# Calculated density of states near the Fermi level and degree of spin polarisation near the Fermi level of crystals that contain iron

Each of the 7 crystals that contain iron below appears with its density of states near the Fermi level and degree of spin polarisation near the Fermi level. The values come from calculations with PBE+U in GPAW 26.7.0. The crystal structures rest on a relaxation with PBEsol, carried out before the present calculations.

| crystal | DOS within 0.2 eV of the Fermi level (states/eV per atom) | degree of spin polarisation (%) |
|---|---|---|
| Ba2NbFeO6 (P4/mmm) | 0.0 | 46.0 |
| SrFeTeO (Cmcm) | 0.1 | 19.3 |
| ScFeO3 (R3m) | 0.1 | 10.2 |
| La2TiFeO6 (P4/mmm) | 0.2 | 71.4 |
| Fe2SnPbO6 (Fm-3m) | 0.3 | 61.5 |
| FeO (NiAs type) | 0.4 | 99.9 |
| BaFeO3 (P6_3/mmc) | 0.8 | 79.7 |

Crystals with a higher degree of spin polarisation near the Fermi level tend to have a higher density of states near the Fermi level as well. Compare Ba2NbFeO6 with ScFeO3: the degree of spin polarisation near the Fermi level of Ba2NbFeO6, 46.0 %, exceeds that of ScFeO3, 10.2 %, yet the density of states near the Fermi level of Ba2NbFeO6, 0.0 states/eV per atom, is lower than the 0.1 states/eV per atom of ScFeO3. ScFeO3 has the lowest degree of spin polarisation near the Fermi level of the set and FeO the highest, with 10.2 % and 99.9 %.

These calculations leave open whether every crystal listed here can be made. Some exist only on paper.